The table lists the substitution energy and gap between filled and empty levels of 6 point defects in crystals that contain iodine. All values were calculated with PBEsol in GPAW.

```
crystal	crystal structure	defect	substitution energy (eV)	gap between filled and empty levels (eV)
IClO	R-3	F-doped, cell of 36 atoms	-0.770	0.000
CsI	rock salt	Cl-doped, cell of 32 atoms	-0.472	3.892
KIF4	I4/mcm	Se-doped, cell of 24 atoms	0.148	1.047
NaI	rock salt	Ag-doped, cell of 32 atoms	2.419	2.844
AsI3	–	Zr-doped, sheet, cell of 32 atoms	-2.592	0.021
Cs2Mg2I3Br3	P-6m2	Ag-doped, cell of 30 atoms	3.660	0.000
```

Sorting by substitution energy leaves the gap between filled and empty levels scattered without a visible pattern.

Each defect is neutral, and any atom that is added or removed comes from or goes to the pure element.